The 12 films with (100) faces in the following table were each treated with r2SCAN in GPAW 26.7.0, and the table shows the calculated surface energy and density of states near the Fermi level.

| crystal | crystal structure | film | surface energy (J/m²) | DOS within 0.2 eV of the Fermi level (states/eV per atom) |
|---|---|---|---|---|
| RuC2(100) | Pmmn | 6.4 Å | 3.14 | 0.591 |
| TiTa2Si2(100) | P4/mbm | 13.2 Å | 2.98 | 0.556 |
| ZrTiN(100) | Pmn2_1 | 7.9 Å | 2.39 | 0.820 |
| TaSiAs(100) | P4/nmm | 5.2 Å | 2.13 | 0.769 |
| Al3Ni2Ru(100) | Cmmm | 8.1 Å | 2.08 | 0.532 |
| Ti2VMoN2(100) | Imm2 | 8.0 Å | 1.98 | 0.811 |
| RuO2(100) | rutile | 8.9 Å | 1.69 | 0.505 |
| CoNiSi4(100) | Pmmn | 3.8 Å | 1.65 | 0.386 |
| Si3GeC2(100) | I-4m2 | 6.5 Å | 1.36 | 0.178 |
| HfNbO4(100) | P-42_1m | 4.8 Å | 1.21 | 0.384 |
| Mg2Cu2SnSb(100) | Pmn2_1 | 4.3 Å | 0.87 | 0.346 |
| VO2(100) | P4_2/mnm | 11.3 Å | 0.68 | 0.328 |

The density of states near the Fermi level ranges from 0.178 states/eV per atom for Si3GeC2(100) to 0.820 states/eV per atom for ZrTiN(100). On the whole, the density of states near the Fermi level is higher where the surface energy is higher. Compare TiTa2Si2(100) with Ti2VMoN2(100): TiTa2Si2(100) has the higher surface energy (2.98 J/m² against 1.98 J/m²) but the lower density of states near the Fermi level (0.556 states/eV per atom against 0.811 states/eV per atom). Comparing RuC2(100) with ZrTiN(100) gives another counter-example: the surface energy of RuC2(100) is 3.14 J/m² and that of ZrTiN(100) is 2.39 J/m², so RuC2(100) has the higher surface energy, but its density of states near the Fermi level is lower, at 0.591 states/eV per atom against 0.820 states/eV per atom. Of the crystals in the table, 3 contain titanium. Their mean density of states near the Fermi level is 0.729 states/eV per atom, whereas that of the rest is 0.447 states/eV per atom.